# Table of bulk modulus, volume per atom and elastic constant C33: crystals that contain calcium

The table lists the bulk modulus, volume per atom and elastic constant C33 of 11 crystals that contain calcium, calculated with SevenNet-0 in SevenNet. These calculations do not show whether all of these crystals can be made. Some exist only on paper.

| crystal | bulk modulus (GPa) | volume per atom (Å³) | C33 (GPa) |
|---|---|---|---|
| SrCa6Si (P4/mmm) | 16.71 | 36.50 | 30.2 |
| BaCaHf2O6 (P4/mmm) | 164.47 | 14.32 | 319.8 |
| NaCaO2 (P4/mmm) | 71.72 | 13.97 | 145.1 |
| SrCaCr2Bi4 (P4mm) | 31.78 | 29.25 | 34.3 |
| CaMoSnO6 (P312) | 89.17 | 13.80 | 89.9 |
| Ca6SeSO4 (P-3m1) | 71.62 | 17.37 | 130.7 |
| Ca2Hg3Sn (R-3m) | 37.80 | 27.37 | 34.9 |
| Ca4HfO6 (R-3c) | 86.12 | 14.01 | 227.5 |
| CaCuSi (P-62m) | 75.19 | 18.71 | 114.5 |
| CaAl2SnO6 (R-3) | 113.99 | 12.72 | 157.0 |
| CaInAsSe (R3m) | 34.78 | 32.92 | 59.9 |

Broadly, volume per atom and bulk modulus run opposite, so a larger volume per atom usually means a lower bulk modulus. The trend fails for BaCaHf2O6 against NaCaO2. With the larger volume per atom (14.32 Å³ against 13.97 Å³), BaCaHf2O6 has the higher bulk modulus (164.47 GPa against 71.72 GPa). The 6 crystals that contain oxygen average 14.37 Å³ in volume per atom, the others 28.95 Å³.